## Crystals that contain iron: densities of states near the Fermi level

Quantum ESPRESSO 7.5 was used with PBE to calculate the densities of states near the Fermi level of the 13 crystals that contain iron tabulated below. The crystal structures had been relaxed beforehand with PBEsol, not with the method used for these calculations. Mean atomic mass depends only on the formula, so it is listed as given rather than computed.

```
crystal                    mean atomic mass (u)  DOS within 0.2 eV of the Fermi level (states/eV per atom)
MnFe2Co (P3m1)                            56.39                                                      1.326
Fe2Co2Ni (I4mm)                           57.65                                                      1.229
FeCoNi (P3m1)                             57.82                                                      1.188
Fe6CoMo (P-6m2)                           61.24                                                      1.157
Fe3Re (P6_3/mmc)                          88.44                                                      0.989
YFeSi (P4/nmm)                            57.61                                                      0.879
Fe2Co3Ni3 (P-4m2)                         58.07                                                      0.742
BaFe2As2 (I4/mmm)                         79.77                                                      0.623
SrFe2As2 (I4/mmm)                         69.83                                                      0.566
CaFe2As2 (I4/mmm)                         60.32                                                      0.483
LaFeO3 (cubic perovskite)                 48.55                                                      0.469
FeSe3C (R-3c)                             60.95                                                      0.443
SrFeO3 (cubic perovskite)                 38.29                                                      0.216
```

MnFe2Co has the highest density of states near the Fermi level of all entries, at 1.326 states/eV per atom. At the other end is SrFeO3, with 0.216 states/eV per atom. Sorting by density of states near the Fermi level does not bring the values of mean atomic mass into any recognisable order. The 5 crystals that contain cobalt have a mean density of states near the Fermi level of 1.128 states/eV per atom. For the remaining entries the mean is 0.584 states/eV per atom. The entries CaFe2As2 0.483 states/eV per atom, SrFe2As2 0.566 states/eV per atom, BaFe2As2 0.623 states/eV per atom differ in a single element, taken from successive rows of one group. Going down the group, the density of states near the Fermi level increases each time.